# Properties of crystals with the cubic perovskite structure: band gaps

Calculations with HSE06, performed in the unnamed plane-wave code, provide the band gaps of the 8 crystals with the cubic perovskite structure shown below. Before these calculations, all structures had been relaxed using PBE. No calculation is involved in the mean atomic mass, which is obtained from the formula of each crystal.

```
crystal	mean atomic mass (u)	band gap (eV)
LaAlO3	42.78	4.8
YAlO3	32.78	4.3
ScAlO3	23.99	2.8
PbTiO3	60.61	2.8
AlBiO3	56.79	2.7
AlSbO3	39.35	2.0
SrCoO3	38.91	0.0
BaNbO3	55.65	0.0
```

For the series ScAlO3 2.8 eV, YAlO3 4.3 eV, LaAlO3 4.8 eV, whose members differ only in one element taken from successive periods of the same group, the band gap increases at every step. For the crystals listed, the mean atomic mass varies without any clear dependence on the band gap. Averaged over the 5 crystals that contain aluminium, the band gap is 3.3 eV. The remaining crystals give a mean of 0.9 eV.